Table of maximum atomic spin moment and density of states near the Fermi level for crystals that contain silver

Using PBE in CP2K 2026.2, we calculate the maximum atomic spin moment and density of states near the Fermi level for each of 10 crystals that contain silver. The table shows the values. We relax the crystal structures with PBEsol before these calculations.

```
crystal,structure,max. spin moment of an atom (μB),DOS within 0.2 eV of the Fermi level (states/eV per atom)
Mn2CuAgAs2,P-4m2,3.826,0.559
Ni2AgAu,Pmm2,0.437,1.161
Mn2AgAuAs2,P-4m2,4.097,0.427
MnAgO2,R-3m,2.471,0.505
NiAgIr2,P3m1,0.000,1.393
Ti2ZnAg,P4/mmm,0.724,0.983
CoAg2Sn,Heusler,1.617,1.228
Al5Ni2AgRu,Pmm2,0.000,0.672
MnAg3,Pmm2,4.139,0.475
Ag3Ir,Pmm2,0.288,0.714
```

Sorting the rows by maximum atomic spin moment shows that the density of states near the Fermi level mostly drops along the way, so a larger maximum atomic spin moment tends to mean a lower density of states near the Fermi level. The tendency does not hold for CoAg2Sn and Al5Ni2AgRu. Although CoAg2Sn has the larger maximum atomic spin moment of the two, 1.617 μB against 0.000 μB, its density of states near the Fermi level of 1.228 states/eV per atom is higher than the 0.672 states/eV per atom of Al5Ni2AgRu.